**Comparing mean nearest-neighbour distance and longitudinal speed of sound across crystals that contain selenium**

Below are 12 crystals that contain selenium. Their mean nearest-neighbour distance and longitudinal speed of sound come from calculations with PET-MAD-S 1.6, run in UPET 0.3.1.

```
crystal       structure  mean nearest-neighbour distance (Å)  longitudinal speed of sound (km/s)
Pb3TeSeS           P3m1                                3.082                               3.154
Pb2SeS           P4/mmm                                3.042                               3.319
GaSe          rock salt                                2.730                               4.046
Hg3TeSeS           P3m1                                2.650                               2.834
Be2Cd4Te5Se        Pmm2                                2.622                               3.591
Zn3CdHgPbSe6         Cm                                2.533                               3.245
MgZnHg6Se2S6         Cm                                2.487                               3.329
Mg2SeS               Cm                                2.484                               5.322
Mg3Zn3SeS5         P3m1                                2.391                               5.467
Zn2AlAgSe3S          Cm                                2.371                               4.332
Ga4Te2SeS3           Cm                                2.371                               3.596
MgCu2SeS2         I-4m2                                2.300                               4.823
```

Sorting the rows by longitudinal speed of sound reveals a pattern. Crystals whose longitudinal speed of sound is higher tend to have a mean nearest-neighbour distance that is smaller, though not in every case. The tendency does not hold everywhere. Take GaSe and Zn3CdHgPbSe6. The longitudinal speed of sound of GaSe is 4.046 km/s and that of Zn3CdHgPbSe6 is 3.245 km/s, so GaSe has the higher longitudinal speed of sound. Even so, the mean nearest-neighbour distance of GaSe is larger than that of Zn3CdHgPbSe6, 2.730 Å compared with 2.533 Å.